We report the formation energy and maximum zone-centre phonon frequency without LO shift of 10 crystals of four elements. Each value was calculated with PBEsol, as implemented in the unnamed code.

```
crystal     structure  formation energy (eV/atom)  max. phonon at Γ, no LO shift (cm⁻¹)
Sr2NbGaO6       Fm-3m                       −2.79                                840.81
BaCaTi2O6        Amm2                       −3.21                                757.03
KLaTi2O6         Amm2                       −3.15                                736.75
YSc3InN5         I4mm                       −1.51                                641.84
BaScIO2          Cmcm                       −2.84                                624.20
ZrHfMo4N6        P312                       −0.91                                607.22
WMoSiC           Pmm2                       −0.02                                569.67
CdCu2SiTe4      I-42m                       −0.13                                349.02
TaAlNiRu         P4mm                       −0.45                                328.24
ZnCu2PbSe4      I-42m                       −0.29                                223.29
```

- The maximum zone-centre phonon frequency without LO shift mostly decreases as the formation energy increases.
- The trend does not hold for Sr2NbGaO6 and KLaTi2O6. Although the formation energy of Sr2NbGaO6 is higher (−2.79 eV/atom compared with −3.15 eV/atom), its maximum zone-centre phonon frequency without LO shift is higher, at 840.81 cm⁻¹ against 736.75 cm⁻¹.
- Of the crystals in the table, WMoSiC has the highest formation energy (−0.02 eV/atom) and BaCaTi2O6 the lowest formation energy (−3.21 eV/atom).